### Crystals that contain tin: longitudinal speed of sound, elastic constant C13 and mean nearest-neighbour distance

Calculations with PBEsol in VASP gave longitudinal speed of sound, elastic constant C13 and mean nearest-neighbour distance for 7 crystals that contain tin, as tabulated below.

```
crystal    structure  longitudinal speed of sound (km/s)  C13 (GPa)  mean nearest-neighbour distance (Å)
SnSiO4         I-4m2                                7.36      145.4                                 1.83
Mg2SiSnN4        I-4                                7.71      131.2                                 1.88
SnS2           I-42d                                2.44       17.1                                 2.41
SiGe2Sn        P-4m2                                4.88       43.3                                 2.48
SiSn        wurtzite                                4.99       26.1                                 2.59
CoAg2Sn2       P-6m2                                4.33       70.8                                 2.64
SnPb4Se5      I4/mmm                                3.44       11.3                                 3.01
```

Values of mean nearest-neighbour distance range from 1.83 Å for SnSiO4 to 3.01 Å for SnPb4Se5. In most pairs of crystals, the one with the larger mean nearest-neighbour distance has the lower elastic constant C13. Compare CoAg2Sn2 and SnS2: CoAg2Sn2 has the larger mean nearest-neighbour distance (2.64 Å, 2.41 Å), yet its elastic constant C13 of 70.8 GPa is higher than that of SnS2, 17.1 GPa.